## The band gap, electron affinity and ionisation energy of some films that contain gallium

The table lists the band gap, electron affinity and ionisation energy of 11 films that contain gallium. All values were calculated with PBE in GPAW. The relaxation of the structures was done beforehand, with PBEsol.

\begin{tabular}{lrrrrr}
\hline
crystal & crystal structure & film & band gap (eV) & electron affinity (eV) & ionisation energy (eV) \\
\hline
Ga2O3(0001) & R-3c & 6.7 Å & 3.16 & 4.137 & 7.3 \\
AlGaO3(100) & C2/m & 11.8 Å & 3.31 & 3.804 & 7.1 \\
GaHO2(010) & Pnma & 7.4 Å & 2.60 & 4.041 & 6.6 \\
ScGa2InO6(10-10) & P-3m1 & 8.6 Å & 1.88 & 4.537 & 6.4 \\
Al3GaO6(0001) & – & 9 Å, Ga at the surface & 3.96 & 2.332 & 6.3 \\
GaN(110) & zinc blende & 7.9 Å & 1.60 & 4.161 & 5.8 \\
GaInP2(100) & Pmn2\_1 & 6.0 Å & 1.15 & 4.375 & 5.5 \\
Al4GaAs5(100) & Imm2 & 6.0 Å & 0.25 & 5.023 & 5.3 \\
AlGa4InAs2P4(010) & Cm & 11.9 Å & 0.87 & 4.261 & 5.1 \\
AlGaInAs3(11-20) & P3m1 & 8.2 Å & 1.14 & 3.844 & 5.0 \\
GaTlAsP(11-20) & P3m1 & 10.2 Å & 0.65 & 4.202 & 4.8 \\
\hline
\end{tabular}

Of all the crystals, Al3GaO6(0001) has the largest band gap (3.96 eV). Al4GaAs5(100) has the smallest band gap (0.25 eV). Crystals with a higher ionisation energy mostly have a larger band gap as well. This is a trend, not a strict rule. Ga2O3(0001) and Al3GaO6(0001) go against this trend. The ionisation energy of Ga2O3(0001) is higher (7.3 eV against 6.3 eV). But its band gap is smaller (3.16 eV against 3.96 eV). We split the table into two groups. The 5 crystals that contain oxygen have a mean band gap of 2.98 eV. The others average 0.94 eV.